Table of bulk modulus, electron–phonon coupling constant and product of resistivity and mean free path: crystals that contain titanium

Below are bulk modulus, electron–phonon coupling constant and product of resistivity and mean free path of 14 crystals that contain titanium, all computed with PBEsol in the unnamed code.

```
crystal	structure	bulk modulus (GPa)	electron–phonon coupling λ	resistivity × mean free path (×10⁻¹⁶ Ω m²)
TiTaV2Ge2	P4mm	186.6	0.319	15.1
TiTaSi3Ge	C2	167.3	0.206	20.5
TiNbB	P3m1	145.5	0.370	12.7
TiCu4Ru	F-43m	194.8	0.401	15.3
TiAl2Ir	I-4m2	175.4	0.709	13.2
TiGa	P4/mmm	129.4	0.351	9.4
TiTaN	P3m1	247.3	0.200	22.6
TiTaAlMo	P4mm	169.1	0.261	20.8
HfTiC	Cmmm	190.2	0.310	13.4
Zr2TiAl	P4/mmm	108.1	1.093	8.9
TiTaRu2	Heusler	254.5	0.792	9.4
TiNbMoC2	R3m	244.0	0.339	14.7
TiTaNbC3	I4mm	311.5	0.569	8.8
TiTaAl2	P4/mmm	142.1	0.383	9.9
```

Bulk modulus ranges from 108.1 GPa for Zr2TiAl to 311.5 GPa for TiTaNbC3. Sorting by bulk modulus leaves the product of resistivity and mean free path without a clear pattern. Bulk modulus barely separates TiTaN from TiNbMoC2 (247.3 GPa, 244.0 GPa). Product of resistivity and mean free path does: 22.6 ×10⁻¹⁶ Ω m² against 14.7 ×10⁻¹⁶ Ω m². Mean bulk modulus: 248.6 GPa for the 3 crystals that contain carbon, 174.6 GPa for the rest.